UPET 0.3.1 was used with PET-OMat-S to calculate the maximum zone-centre phonon frequency without LO shift, minimum optical phonon frequency and mean nearest-neighbour distance of the 16 crystals of three elements tabulated below. Mean atomic mass depends only on the formula, so it is listed as given rather than computed.

| crystal | structure | max. phonon at Γ, no LO shift (cm⁻¹) | min. optical phonon at Γ (cm⁻¹) | mean nearest-neighbour distance (Å) | mean atomic mass (u) |
|---|---|---|---|---|---|
| Sn3SeS2 | Immm | 177.9 | -64.8 | 2.93 | 83.2 |
| MnCo2Pd2 | R3m | 266.3 | 59.0 | 2.54 | 77.1 |
| VFeNi6 | Fm-3m | 289.6 | 124.3 | 2.51 | 57.4 |
| TiWSe5 | I4mm | 295.3 | -66.9 | 2.40 | 89.5 |
| TiWGe | P-62m | 302.2 | 98.3 | 2.61 | 101.4 |
| Ta2AlIr | Pmmm | 317.9 | 73.7 | 2.77 | 145.3 |
| NiRu2Si6 | I4/mmm | 335.2 | 95.1 | 2.41 | 47.7 |
| Al4AuPt | Cccm | 341.5 | 31.2 | 2.65 | 83.3 |
| Al3CuPt | P3m1 | 352.7 | 108.9 | 2.49 | 67.9 |
| Al2CoNi | P2_1 | 395.3 | 140.5 | 2.40 | 42.9 |
| Ta2NbP3 | P-62c | 406.1 | -64.7 | 2.44 | 91.3 |
| HfMoS4 | Cmmm | 412.5 | 50.0 | 2.44 | 67.1 |
| RuMoSi | P-62m | 433.7 | 91.2 | 2.46 | 75.0 |
| WMoC | P3m1 | 616.1 | 158.4 | 2.12 | 97.3 |
| FeCoB2 | Amm2 | 697.2 | 218.6 | 1.97 | 34.1 |
| RuWO5 | Pmma | 790.4 | 89.8 | 1.92 | 52.1 |

In most cases, the entries with a higher maximum zone-centre phonon frequency without LO shift are those with a smaller mean nearest-neighbour distance. Al3CuPt and TiWSe5 go against this tendency. The maximum zone-centre phonon frequency without LO shift of Al3CuPt is higher (352.7 cm⁻¹ compared with 295.3 cm⁻¹), but its mean nearest-neighbour distance, at 2.49 Å, is larger than the 2.40 Å of TiWSe5. Across the set, mean nearest-neighbour distance ranges from 1.92 Å for RuWO5 to 2.93 Å for Sn3SeS2.

Where a phonon frequency in the table is negative, it should be read as an imaginary frequency, and the structure is then not stable as it stands.